Point defects in crystals that contain sulfur: defect formation energy and gap between filled and empty levels

Using rev-vdW-DF2 as implemented in VASP, we obtain the defect formation energy and gap between filled and empty levels of 14 point defects in crystals that contain sulfur, shown in the table.

| crystal | crystal structure | defect | defect formation energy (eV) | gap between filled and empty levels (eV) |
|---|---|---|---|---|
| Mo4Te3Se2S3 | Cm | Mo vacancy (next to 1 S, 2 Se and 3 Te), cell of 23 atoms | 3.537 | 0.0 |
| Mo4Te5S3 | P3m1 | H interstitial, cell of 37 atoms | 0.422 | 0.0 |
| GeSn3Se4S4 | P-3m1 | Ge interstitial, cell of 37 atoms | 0.372 | 0.0 |
| WMoTe2S2 | P3m1 | Mo-on-W antisite (next to 6 Te), cell of 36 atoms | −0.624 | 0.0 |
| Mo4Te4Se3S | Pm | Se vacancy (site 3 of 3), cell of 23 atoms | 3.256 | 0.0 |
| W3Se2S4 | Cm | W vacancy (next to 5 S and 1 Se), cell of 26 atoms | 6.078 | 0.0 |
| W3MoSe7S | P3m1 | Mo interstitial, cell of 37 atoms | 3.669 | 0.0 |
| Ge2BiSbS5 | R3m | Li interstitial, cell of 37 atoms | −1.876 | 0.0 |
| PtSnSe2S2 | P3m1 | Sn-on-S antisite (next to 3 Sn), cell of 24 atoms | 1.580 | 0.0 |
| GeSnSe2S2 | C2/m | Se vacancy, cell of 35 atoms | 0.993 | 0.0 |
| Ge2SeS | Pmn2_1 | Ge-on-Se antisite, cell of 32 atoms | 1.994 | 0.1 |
| SnSeS | P3m1 | Se-on-S antisite (site 3 of 4), cell of 36 atoms | 0.217 | 0.3 |
| GaInS2 | P6_3mc | Ga-on-In antisite, cell of 32 atoms | −0.379 | 0.9 |
| HfSnS4 | P-3m1 | S-on-Sn antisite, cell of 24 atoms | 2.648 | 0.9 |

No consistent trend links the gap between filled and empty levels to the defect formation energy among the crystals listed. Separating the 9 crystals that contain selenium from the rest gives mean values of defect formation energy of 2.411 eV and 0.038 eV, respectively. With 6.078 eV, the W vacancy in W3Se2S4 tops the table in defect formation energy, and the Li interstitial in Ge2BiSbS5 comes last with −1.876 eV.

We treat the defects as neutral and take the pure elements as the reservoirs for exchanged atoms.